Calculated work function and density of states near the Fermi level of films that contain germanium

The 6 films that contain germanium in the table below were treated with WC in PySCF 2.15.1, and their calculated work function and density of states near the Fermi level are listed. Structural relaxation had been performed separately, using PBEsol, before the properties were calculated.

```
crystal,crystal structure,film,work function (eV),DOS within 0.2 eV of the Fermi level (states/eV per atom)
TaGeAs(0001),–,"9 Å, As at the surface",4.5,0.41
HfTa2Si4Ge2(001),C222,13.4 Å,4.5,0.47
TaAlGe(0001),–,"9 Å, Al at the surface",4.3,0.62
WMoSi2Ge2(100),C2/m,8.0 Å,4.5,0.64
TaSiGe(0001),–,"9 Å, Si at the surface",4.6,0.76
TaGe2(0001),–,"9 Å, Ge at the surface",4.4,0.80
```

At 4.6 eV, the work function of TaSiGe(0001) is the largest in the set. The smallest value, 4.3 eV, belongs to TaAlGe(0001). No clear relationship between the work function and the density of states near the Fermi level is apparent in this table. Of the crystals in the table, 3 contain silicon. Their mean work function is 4.5 eV, whereas the remaining crystals average 4.4 eV.